### Computed density, longitudinal speed of sound and Young's modulus for crystals of the Cu3Au type

Each row is one of 7 crystals of the Cu3Au type, with its density, longitudinal speed of sound and Young's modulus as calculated with PBEsol in CP2K.

```
crystal  density (g/cm³)  longitudinal speed of sound (km/s)  Young's modulus (GPa)
AgPb3              10.86                                2.49                     31
TiPd3              10.46                                5.80                    269
NbPt3              18.21                                4.78                    261
TiAl3               3.43                                7.76                    179
Cd3Mo               9.70                                4.38                    133
TaPt3              20.62                                4.50                    244
Ag3Pb              11.18                                3.16                     56
```

If we look down the Young's modulus column, TiPd3 has the highest Young's modulus, 269 GPa, while AgPb3 has the lowest Young's modulus, 31 GPa. There's a trend here: go to a higher longitudinal speed of sound and the Young's modulus tends to be higher too. One exception is TiAl3 against NbPt3: TiAl3 has the higher longitudinal speed of sound (7.76 km/s against 4.78 km/s), yet its Young's modulus is lower, 179 GPa against 261 GPa.